# Calculated values of volume per atom, density, lattice parameter b and band gap for a set of crystals of space group Cmc2_1

The table below lists the volume per atom, density, lattice parameter b and band gap of 7 crystals of space group Cmc2_1, all calculated with HSE06+D3(BJ) in the unnamed code.

\begin{tabular}{lrrrr}
\hline
crystal & volume per atom (Å³) & density (g/cm³) & b (Å) & band gap (eV) \\
\hline
In2O3 & 12.11 & 7.612 & 13.74 & 2.3 \\
AlGaO3 & 9.68 & 4.965 & 13.79 & 5.1 \\
GaInO3 & 12.19 & 6.333 & 14.68 & 3.4 \\
In2S3 & 22.88 & 4.730 & 18.48 & 2.3 \\
GaInS3 & 21.47 & 4.342 & 18.79 & 2.9 \\
GaInSeS2 & 22.42 & 4.853 & 19.04 & 2.4 \\
In2Se3 & 26.00 & 5.961 & 19.42 & 1.4 \\
\hline
\end{tabular}

There is a general trend in the table for the volume per atom to be larger where the lattice parameter b is larger. An example that goes the other way: the lattice parameter b of AlGaO3 (13.79 Å) is larger than that of In2O3 (13.74 Å), and still AlGaO3 has a smaller volume per atom, 9.68 Å³ compared with 12.11 Å³.